We run PBEsol calculations in ABINIT on 10 elemental crystals and collect their volume per atom and density in the table below.

```
crystal      volume per atom (Å³)  density (g/cm³)
Ga (C2/c)                   18.07             6.41
Sb (I4/mcm)                 32.01             6.32
Ge (Imma)                   18.39             6.56
Nb (fcc)                    18.08             8.53
Hf (bcc)                    21.36            13.88
Br (I4/mmm)                 28.78             4.61
I (Fmmm)                    37.87             5.56
Te (P3_121)                 32.09             6.60
Br (Cmce)                   33.99             3.90
Ir (hcp)                    14.16            22.54
```

Of all these crystals, Ir shows the smallest volume per atom at 14.16 Å³, while I reaches 37.87 Å³, the largest volume per atom here. The table shows a clear tendency. Crystals whose density is higher mostly have a volume per atom that is smaller. Take Hf and Ga. The density of Hf is higher, 13.88 g/cm³ against 6.41 g/cm³, but its volume per atom, 21.36 Å³, is larger than that of Ga, 18.07 Å³. Compare Hf with Ga. The atoms of Hf take up more room, but they are also heavier on average: 178 u against 70 u. Since density is the mean atomic mass divided by the volume per atom, that mass difference is what makes Hf the denser one.